### Computed bulk modulus, Young's modulus and volume per atom for a set of crystals of space group Immm

We calculated the bulk modulus, Young's modulus and volume per atom of 9 crystals of space group Immm with r2SCAN, using the unnamed code, and collect the results in the table below.

| crystal | bulk modulus (GPa) | Young's modulus (GPa) | volume per atom (Å³) |
|---|---|---|---|
| Y2Se3 | 46.39 | 67 | 29.4 |
| InAs | 71.05 | 85 | 23.0 |
| Sc2Se3 | 52.07 | 86 | 24.5 |
| Hf3TiO8 | 227.06 | 282 | 12.0 |
| Ir3RuO8 | 296.17 | 291 | 10.6 |
| VPt2 | 269.41 | 320 | 14.4 |
| YSc2N3 | 193.98 | 352 | 12.5 |
| YSc4N5 | 200.83 | 369 | 12.1 |
| Si3SnO8 | 272.40 | 406 | 8.9 |

For the majority of entries, a crystal whose bulk modulus is higher than that of another has a smaller volume per atom. For VPt2 and YSc4N5 the trend is reversed: VPt2 has the higher bulk modulus of the two (269.41 GPa against 200.83 GPa), while its volume per atom is larger (14.4 Å³ against 12.1 Å³).